Films with (110) faces: mean nearest-neighbour distance, surface energy and work function

Calculations with PBE in VASP supply the mean nearest-neighbour distance, surface energy and work function of the 8 films with (110) faces shown below.

```
crystal          crystal structure    film  mean nearest-neighbour distance (Å)  surface energy (J/m²)  work function (eV)
Zr2TiN3(110)                I4/mmm   6.8 Å                               2.1564                  1.261                 2.4
MgAg2(110)                    C2/m  11.9 Å                               2.8438                  0.872                 3.8
TaC(110)                 rock salt   7.9 Å                               2.1543                  3.309                 4.0
Mg2Si(110)            antifluorite   6.7 Å                               2.7173                  0.869                 4.1
HfTiSi2Ge2(110)               F222   6.5 Å                               2.5279                  1.476                 4.6
Al2NiPt(110)                  Pmmm   8.5 Å                               2.5124                  1.235                 4.8
CdO(110)                 rock salt  11.8 Å                               2.3317                  1.157                 4.9
BAs(110)               zinc blende   5.1 Å                               2.0552                  1.486                 5.5
```

Of the crystals in the table, MgAg2(110) has the largest mean nearest-neighbour distance, at 2.8438 Å, and BAs(110) the smallest, at 2.0552 Å. A tendency is apparent: the mean nearest-neighbour distance is mostly smaller in those crystals where the surface energy is higher. Compare HfTiSi2Ge2(110) and CdO(110): the surface energy is higher for HfTiSi2Ge2(110) (1.476 J/m² against 1.157 J/m²), whereas the mean nearest-neighbour distance of HfTiSi2Ge2(110) is larger (2.5279 Å against 2.3317 Å). This does not follow the tendency.